Calculated with PBE+U in the unnamed plane-wave code, the volume per atom and density of 15 crystals of three elements are set out below. The mean atomic mass requires no calculation, being determined by the formula.

```
crystal,structure,volume per atom (Å³),mean atomic mass (u),density (g/cm³)
Ce3ZrO8,C2/c,13.4,53.3,6.62
Mg7ZnSe8,Cmmm,20.7,54.2,4.34
Nb3GeO8,P4/mmm,10.7,39.9,6.21
GdNiSb,half-Heusler,22.0,112.6,8.48
HfTiO4,I4_1/a,10.9,48.4,7.35
ErNiSb,half-Heusler,21.0,115.9,9.16
DyNiSb,half-Heusler,21.6,114.3,8.78
CaCO3,R-3c,12.7,20.0,2.62
GaCuSe2,I-42d,23.0,72.8,5.26
PbZrO3,cubic perovskite,14.7,69.3,7.84
YTiO3,cubic perovskite,11.8,37.0,5.18
HfTiO4,P-4m2,10.8,48.4,7.44
Cu2SeS,P-6m2,16.5,59.5,6.00
ZnCO3,R-3c,9.8,25.1,4.24
LuNiSb,half-Heusler,20.6,118.5,9.56
```

- The volume per atom ranges from 9.8 Å³ for ZnCO3 to 23.0 Å³ for GaCuSe2.
- Where the volume per atom is larger, the mean atomic mass is generally higher too.
- The tendency does not hold for GaCuSe2 and LuNiSb. Here the crystal with the larger volume per atom, GaCuSe2 (23.0 Å³ against 20.6 Å³), has the lower mean atomic mass (72.8 u against 118.5 u).
- Mg7ZnSe8 and ErNiSb have nearly the same volume per atom (20.7 Å³ and 21.0 Å³) but clearly different mean atomic masses (54.2 u and 115.9 u).